## Crystals of space group P4/mmm: computed density of states near the Fermi level and Fermi velocity

For 15 crystals of space group P4/mmm we compute the density of states near the Fermi level and Fermi velocity with PBE in FLEUR. The table gives the values. The structures come from a prior relaxation with LDA. The formula fixes the mean atomic mass, so this column is not a calculated result.

```json
[
  {"crystal": "MnAl2Ni", "DOS within 0.2 eV of the Fermi level (states/eV per atom)": 0.42, "mean Fermi velocity (×10⁵ m/s)": 4.735, "mean atomic mass (u)": 42},
  {"crystal": "Al2CoNi", "DOS within 0.2 eV of the Fermi level (states/eV per atom)": 0.55, "mean Fermi velocity (×10⁵ m/s)": 3.891, "mean atomic mass (u)": 43},
  {"crystal": "Al2CoCu", "DOS within 0.2 eV of the Fermi level (states/eV per atom)": 0.46, "mean Fermi velocity (×10⁵ m/s)": 4.491, "mean atomic mass (u)": 44},
  {"crystal": "MnFe3", "DOS within 0.2 eV of the Fermi level (states/eV per atom)": 0.99, "mean Fermi velocity (×10⁵ m/s)": 2.560, "mean atomic mass (u)": 56},
  {"crystal": "Fe2CoNi", "DOS within 0.2 eV of the Fermi level (states/eV per atom)": 1.13, "mean Fermi velocity (×10⁵ m/s)": 2.430, "mean atomic mass (u)": 57},
  {"crystal": "FeCo2Ni", "DOS within 0.2 eV of the Fermi level (states/eV per atom)": 0.93, "mean Fermi velocity (×10⁵ m/s)": 2.947, "mean atomic mass (u)": 58},
  {"crystal": "WO2F", "DOS within 0.2 eV of the Fermi level (states/eV per atom)": 0.31, "mean Fermi velocity (×10⁵ m/s)": 6.492, "mean atomic mass (u)": 59},
  {"crystal": "WBrO2", "DOS within 0.2 eV of the Fermi level (states/eV per atom)": 0.45, "mean Fermi velocity (×10⁵ m/s)": 5.837, "mean atomic mass (u)": 74},
  {"crystal": "TaNbC2", "DOS within 0.2 eV of the Fermi level (states/eV per atom)": 0.33, "mean Fermi velocity (×10⁵ m/s)": 8.818, "mean atomic mass (u)": 74},
  {"crystal": "FePd", "DOS within 0.2 eV of the Fermi level (states/eV per atom)": 0.58, "mean Fermi velocity (×10⁵ m/s)": 5.141, "mean atomic mass (u)": 81},
  {"crystal": "AlCuPt2", "DOS within 0.2 eV of the Fermi level (states/eV per atom)": 0.18, "mean Fermi velocity (×10⁵ m/s)": 6.044, "mean atomic mass (u)": 120},
  {"crystal": "MnIr", "DOS within 0.2 eV of the Fermi level (states/eV per atom)": 0.92, "mean Fermi velocity (×10⁵ m/s)": 5.095, "mean atomic mass (u)": 124},
  {"crystal": "NiPt", "DOS within 0.2 eV of the Fermi level (states/eV per atom)": 1.51, "mean Fermi velocity (×10⁵ m/s)": 3.267, "mean atomic mass (u)": 127},
  {"crystal": "HgCdTe2", "DOS within 0.2 eV of the Fermi level (states/eV per atom)": 0.46, "mean Fermi velocity (×10⁵ m/s)": 6.992, "mean atomic mass (u)": 142},
  {"crystal": "HgPd", "DOS within 0.2 eV of the Fermi level (states/eV per atom)": 0.25, "mean Fermi velocity (×10⁵ m/s)": 9.958, "mean atomic mass (u)": 154}
]
```

Sorting by density of states near the Fermi level, we find that the Fermi velocity mostly falls as the density of states near the Fermi level rises. TaNbC2 departs from this tendency. Its density of states near the Fermi level is higher than that of AlCuPt2 (0.33 states/eV per atom against 0.18 states/eV per atom), but its Fermi velocity is higher (8.818 ×10⁵ m/s against 6.044 ×10⁵ m/s). For the 5 crystals that contain nickel, the mean density of states near the Fermi level is 0.91 states/eV per atom, compared with 0.49 states/eV per atom for the rest.